# Table of volume per atom and lattice parameter c for crystals of space group R-3

Listed are 6 crystals of space group R-3 with their volume per atom and lattice parameter c, as calculated in SIESTA with BLYP. The mean atomic mass needed no calculation beyond the formula.

```
crystal  volume per atom (Å³)   c (Å)  mean atomic mass (u)
La3Pt2                 29.574  17.799                161.38
La3Ir2                 28.233  17.839                160.23
La3Co2                 26.525  16.271                106.92
La3Ni2                 26.757  16.494                106.82
KTaO3                  16.199  18.257                 53.61
GaInO3                 12.211  14.535                 46.51
```

Where the mean atomic mass was higher, the volume per atom was mostly larger too. Against this tendency, La3Co2 had a higher mean atomic mass than La3Ni2 (106.92 u and 106.82 u) but a smaller volume per atom (26.525 Å³ and 26.757 Å³). Of the crystals listed, La3Pt2 had the largest volume per atom, 29.574 Å³, and GaInO3 the smallest volume per atom, 12.211 Å³.